Crystals of space group R3m that contain aluminium: formation energy and net spin moment per atom

I calculated the formation energy and net spin moment per atom of 8 crystals of space group R3m that contain aluminium with PBE, using VASP, and collected the results in the following table.

| crystal | formation energy (eV/atom) | net moment per atom (μB) |
|---|---|---|
| Al3Fe3Te4O4 | −0.669 | 0.702 |
| Ti13Cr8Al9 | −0.124 | 0.540 |
| Al3Fe3S4O4 | −1.161 | 0.742 |
| Al3Fe3Se4O4 | −0.976 | 0.654 |
| Ta3AlCo8 | −0.237 | 0.249 |
| Ti2AlCo | −0.116 | 0.059 |
| Ba2Ca3Al6Fe3 | −0.056 | 0.369 |
| Nb13Mn8Al9 | −0.225 | 0.000 |

I found that a larger net spin moment per atom usually went together with a lower formation energy. The trend was broken by Ba2Ca3Al6Fe3 and Nb13Mn8Al9: although the net spin moment per atom of Ba2Ca3Al6Fe3 (0.369 μB) was larger than that of Nb13Mn8Al9 (0.000 μB), its formation energy (−0.056 eV/atom) was higher than that of Nb13Mn8Al9 (−0.225 eV/atom). The series Al3Fe3S4O4 −1.161 eV/atom, Al3Fe3Se4O4 −0.976 eV/atom, Al3Fe3Te4O4 −0.669 eV/atom replaced one element by the member below it in the same group, and each replacement raised the formation energy. Of all the crystals in the table, Ba2Ca3Al6Fe3 had the highest formation energy (−0.056 eV/atom), and Al3Fe3S4O4 had the lowest formation energy (−1.161 eV/atom). The 3 crystals that contain oxygen had a mean formation energy of −0.935 eV/atom, while the mean for the remaining crystals was −0.152 eV/atom.